**Density and band gap for a set of crystals that contain zinc**

Below you will find 17 crystals that contain zinc with their density and band gap, all of them computed with PBE in Quantum ESPRESSO.

<table>
<tr><th>crystal</th><th>structure</th><th>density (g/cm³)</th><th>band gap (eV)</th></tr>
<tr><td>Zn2GeO4</td><td>I-42m</td><td>4.645</td><td>1.995</td></tr>
<tr><td>CaZnCu4O6</td><td>Pmm2</td><td>5.431</td><td>0.000</td></tr>
<tr><td>TiZn</td><td>CsCl type</td><td>6.065</td><td>0.000</td></tr>
<tr><td>ZnPbTe2</td><td>P3m1</td><td>5.855</td><td>0.532</td></tr>
<tr><td>ZnCdW2O8</td><td>P2</td><td>7.562</td><td>2.930</td></tr>
<tr><td>ZnCd5O6</td><td>P-6m2</td><td>6.494</td><td>0.000</td></tr>
<tr><td>ZnHgSeS</td><td>R3m</td><td>6.233</td><td>0.000</td></tr>
<tr><td>Zn4SeO3</td><td>P-43m</td><td>5.513</td><td>0.000</td></tr>
<tr><td>ZnCd2S3</td><td>I-4m2</td><td>4.474</td><td>1.212</td></tr>
<tr><td>V4ZnC3</td><td>P6_3/mmc</td><td>6.042</td><td>0.000</td></tr>
<tr><td>ZnNi</td><td>CsCl type</td><td>8.563</td><td>0.000</td></tr>
<tr><td>ZnHgF4</td><td>I4_1/amd</td><td>7.319</td><td>1.522</td></tr>
<tr><td>Zn4S5F3</td><td>Imm2</td><td>3.416</td><td>0.000</td></tr>
<tr><td>ZnAg2SnH8</td><td>P3m1</td><td>3.675</td><td>0.000</td></tr>
<tr><td>CdZnS2</td><td>P-4m2</td><td>4.376</td><td>1.342</td></tr>
<tr><td>Zn4CdO5</td><td>R3m</td><td>5.737</td><td>0.173</td></tr>
<tr><td>Zn2Cd3S5</td><td>R3m</td><td>4.411</td><td>1.154</td></tr>
</table>

Of all the crystals here, ZnNi has the highest density (8.563 g/cm³), while Zn4S5F3 has the lowest (3.416 g/cm³). Comparing the band gap with the density, there is no clear relation between them for this set of crystals.